# Density and mean nearest-neighbour distance of crystals of space group P3m1

The table below lists the density and mean nearest-neighbour distance of 7 crystals of space group P3m1, all calculated with r2SCAN in VASP.

| crystal | density (g/cm³) | mean nearest-neighbour distance (Å) |
|---|---|---|
| InAu2Sb3 | 8.095 | 2.722 |
| MgCd2Hg3Se6 | 6.360 | 2.645 |
| Cd2PCl | 4.298 | 2.544 |
| Si7Ge2Sn7 | 4.596 | 2.529 |
| Al7Si7Ge2 | 2.468 | 2.416 |
| MgZnO2 | 4.272 | 1.971 |
| Al7InN8 | 3.933 | 1.900 |

Of all entries, InAu2Sb3 has the highest density at 8.095 g/cm³, and Al7Si7Ge2 has the lowest density at 2.468 g/cm³. In most cases, the crystals with a larger mean nearest-neighbour distance also show a higher density. Exceptions exist. Take Cd2PCl: its mean nearest-neighbour distance, 2.544 Å, is larger than that of Si7Ge2Sn7, 2.529 Å. Yet its density, 4.298 g/cm³, is lower than that of Si7Ge2Sn7, 4.596 g/cm³.